## Calculated density of states near the Fermi level and degree of spin polarisation near the Fermi level of crystals of space group R-3m

Take 18 crystals of space group R-3m. Their density of states near the Fermi level and degree of spin polarisation near the Fermi level, as listed below, were obtained from r2SCAN calculations in the unnamed plane-wave code. One column is different. The mean atomic mass comes from the formula, not from the calculations.

| crystal | DOS within 0.2 eV of the Fermi level (states/eV per atom) | degree of spin polarisation (%) | mean atomic mass (u) |
|---|---|---|---|
| CoMo | 0.814 | 2 | 77.44 |
| Mn4C3O | 0.359 | 3 | 33.97 |
| Gd2C | 0.419 | 5 | 108.84 |
| MnAl2B6 | 0.199 | 11 | 19.31 |
| AlGaFe3 | 0.472 | 24 | 52.85 |
| Al2CoB6 | 0.203 | 35 | 19.75 |
| Ta4Fe2IrOs | 0.619 | 37 | 152.24 |
| AlFeAu2O4 | 0.148 | 41 | 67.60 |
| Co3Au3Sn2 | 0.529 | 48 | 125.64 |
| Al2Co3Cu3 | 0.640 | 50 | 52.68 |
| Fe4C3O | 0.626 | 59 | 34.43 |
| CoNiS2 | 0.621 | 64 | 45.44 |
| Fe4Ni | 0.814 | 68 | 56.41 |
| FePd | 0.847 | 69 | 81.13 |
| VSnO2 | 0.319 | 70 | 50.41 |
| Mn2HgIr4Ge | 0.495 | 72 | 144.00 |
| NiAuO2 | 0.450 | 77 | 71.92 |
| Mn4GeTe5 | 0.121 | 89 | 93.04 |

Mn4GeTe5 has the highest degree of spin polarisation near the Fermi level here, 89 %. CoMo has the lowest, 2 %. Does the degree of spin polarisation near the Fermi level follow the mean atomic mass? In this table, not in any clear way.